**Table of volume per atom, density and formation energy for crystals that contain lead**

r2SCAN calculations in VASP 6.6.1 supply the volume per atom, density and formation energy for the 10 crystals that contain lead of this table. Unlike the other columns, the mean atomic mass follows directly from the formula.

```
crystal	structure	volume per atom (Å³)	density (g/cm³)	mean atomic mass (u)	formation energy (eV/atom)
Ge2PbTe2Se	Cm	29.1	6.5	114	-0.2293
Mg2HgPbSe4	P3m1	30.0	5.3	97	-0.8776
Ge11Pb5	P3m1	28.3	6.7	115	0.2292
Ge2Sn5Pb3	R3m	34.8	6.5	136	0.1656
Sn2Pb3Se5	C2/m	28.6	7.3	125	-0.5686
Sr5Pb3	I4/mmm	36.6	6.0	132	-0.4513
TaPbS2	P6_3/mmc	21.9	8.6	113	-1.0103
Mg3PbSe4	Pm-3m	23.3	5.3	74	-1.1357
Ca3Hf3Pb2C2	P-4m2	21.0	8.6	109	-0.3620
Cs2HgPbBr6	P4/mmm	38.6	5.0	115	-1.4303
```

The volume per atom ranges from 21.0 Å³ for Ca3Hf3Pb2C2 to 38.6 Å³ for Cs2HgPbBr6. A larger volume per atom mostly goes with a lower density.

Ge2PbTe2Se has a larger volume per atom than Mg3PbSe4 (29.1 Å³ against 23.3 Å³). Its density, at 6.5 g/cm³, is nevertheless higher than the 5.3 g/cm³ of Mg3PbSe4. Ge2PbTe2Se is denser than Mg3PbSe4 although its volume per atom is larger. The reason is the higher mean atomic mass, 114 u against 74 u, since density is the mean atomic mass divided by the volume per atom.